Elastic constant C33, elastic constant C44 and effective hole mass in a set of crystals that contain magnesium

Here are elastic constant C33, elastic constant C44 and effective hole mass for 7 crystals that contain magnesium. Every value was calculated with PBEsol, using SIESTA 5.4.2.

| crystal | C33 (GPa) | C44 (GPa) | hole mass (mₑ) |
|---|---|---|---|
| Mg2GaCuSe4 (I-42m) | 72.96 | 22 | 0.460 |
| NaMg2AlSe4 (I-42m) | 32.09 | 21 | 0.512 |
| Mg3Hg2Se5 (I-4m2) | 55.18 | 20 | 0.313 |
| NaMg2AlTe4 (I-42m) | 29.42 | 13 | 0.436 |
| Mg2AlAuTe4 (I-42m) | 54.59 | 17 | 0.328 |
| Mg3Hg2Te5 (I-4m2) | 44.07 | 14 | 0.263 |
| MgHgTeSe (R3m) | 55.88 | 10 | 0.112 |

NaMg2AlSe4 has the largest effective hole mass here (0.512 mₑ), and MgHgTeSe the smallest (0.112 mₑ). In general, a larger effective hole mass comes with a higher elastic constant C44 in this table. Compare NaMg2AlTe4 with Mg3Hg2Se5: NaMg2AlTe4 has the larger effective hole mass, 0.436 mₑ against 0.313 mₑ, while its elastic constant C44 of 13 GPa is lower than the 20 GPa of Mg3Hg2Se5. If you take the 3 crystals that contain mercury, their effective hole mass averages 0.229 mₑ, while the rest come to 0.434 mₑ.